**Calculated minimum direct gaps for crystals that contain strontium**

Using VASP with B3LYP, minimum direct gaps were calculated for 12 crystals that contain strontium. The table gives the results. Structures used here were first relaxed at the r2SCAN level. The mean atomic mass is not a calculated result. It follows directly from the formula.

```
crystal	minimum direct gap (eV)	mean atomic mass (u)
SrGaBO4 (Pnma)	5.9	33
Sr2TiSnO6 (I4/m)	5.0	44
Sr2TiSnO6 (Fm-3m)	5.0	44
SrHf2PbO6 (P4/mmm)	4.9	75
BaSrZrTiO6 (F-43m)	4.2	46
Sr3SeS2 (P-3m1)	4.2	68
SrSnO3 (Imma)	3.8	51
SrTi2PbO6 (P4/mmm)	3.7	49
SrSnO3 (I4/mcm)	3.7	51
SrMgTe2 (R-3m)	3.2	92
SrPbTe2 (R-3m)	2.6	138
SrCdPF (P4/nmm)	2.5	63
```

- A larger minimum direct gap tends to come with a lower mean atomic mass in this set.
- Not every pair fits. SrHf2PbO6 has 4.9 eV for the minimum direct gap and SrTi2PbO6 has 3.7 eV, but the mean atomic mass of SrHf2PbO6 (75 u) is higher than that of SrTi2PbO6 (49 u).
- A further exception: Sr3SeS2 has the larger minimum direct gap (4.2 eV against 3.7 eV for SrSnO3 (I4/mcm)), but its mean atomic mass (68 u) is higher than the 51 u of SrSnO3 (I4/mcm).
- Of all entries, SrGaBO4 has the largest minimum direct gap (5.9 eV) and SrCdPF the smallest (2.5 eV).